# Crystals of two elements, calculated shear modulus, net spin moment per atom, Poisson's ratio and transverse speed of sound

We calculated shear modulus, net spin moment per atom, Poisson's ratio and transverse speed of sound for 7 crystals of two elements with PBEsol. VASP was used for all runs. The results are listed below.

```
crystal,structure,shear modulus (GPa),net moment per atom (μB),Poisson's ratio,transverse speed of sound (km/s)
MnO2,Fd-3m,69.5,1.000,0.2404,3.9
FeN,I4/mmm,86.0,0.000,0.3455,3.5
TaFe3,Fm-3m,93.5,1.248,0.3284,2.8
Ni3Pt,Cu3Au type,102.4,0.587,0.3106,2.8
Cd6Mo,Fm-3m,40.1,0.019,0.2993,2.1
VAu3,P4/mmm,44.2,0.000,0.3788,1.6
MnTe,I-4m2,9.1,0.000,0.3974,1.3
```

In most cases, the crystal with the higher Poisson's ratio has the smaller net spin moment per atom. An exception: TaFe3 has a higher Poisson's ratio than Cd6Mo (0.3284 against 0.2993), yet its net spin moment per atom of 1.248 μB is larger than the 0.019 μB of Cd6Mo.